Computed longitudinal speed of sound and mean nearest-neighbour distance for crystals that contain oxygen

Here are 13 crystals that contain oxygen, each with its longitudinal speed of sound and mean nearest-neighbour distance. The numbers come from calculations with PBE+U, run in SIESTA.

| crystal | structure | longitudinal speed of sound (km/s) | mean nearest-neighbour distance (Å) |
|---|---|---|---|
| SrHfO3 | cubic perovskite | 6.4 | 2.24 |
| TiSiO4 | F-43m | 8.8 | 1.67 |
| CdCO3 | R-3c | 5.5 | 1.51 |
| SrCaHf2O6 | Imm2 | 6.0 | 2.16 |
| CuPb2BrO2 | R-3m | 3.2 | 2.29 |
| BaSrZrTiO6 | F-43m | 7.2 | 2.19 |
| SrTiO3 | cubic perovskite | 8.0 | 2.15 |
| PbTiO3 | cubic perovskite | 6.2 | 2.16 |
| MnCO3 | R-3c | 6.7 | 1.49 |
| MgTiO3 | cubic perovskite | 9.2 | 2.09 |
| Cu2O | Pn-3m | 4.2 | 1.88 |
| NiO | R-3m | 7.0 | 2.12 |
| Sr2HfTiO6 | Fm-3m | 6.9 | 2.17 |

At the top of the longitudinal speed of sound scale sits MgTiO3, with 9.2 km/s. At the bottom sits CuPb2BrO2, with 3.2 km/s. In this table, the mean nearest-neighbour distance and the longitudinal speed of sound show no clear relation. Crystals that contain titanium number 6 here. They have a mean longitudinal speed of sound of 7.7 km/s, while the others have one of 5.6 km/s. Not all of these crystals are known to be makeable. Calculations of this kind cannot settle that, and some exist only on paper.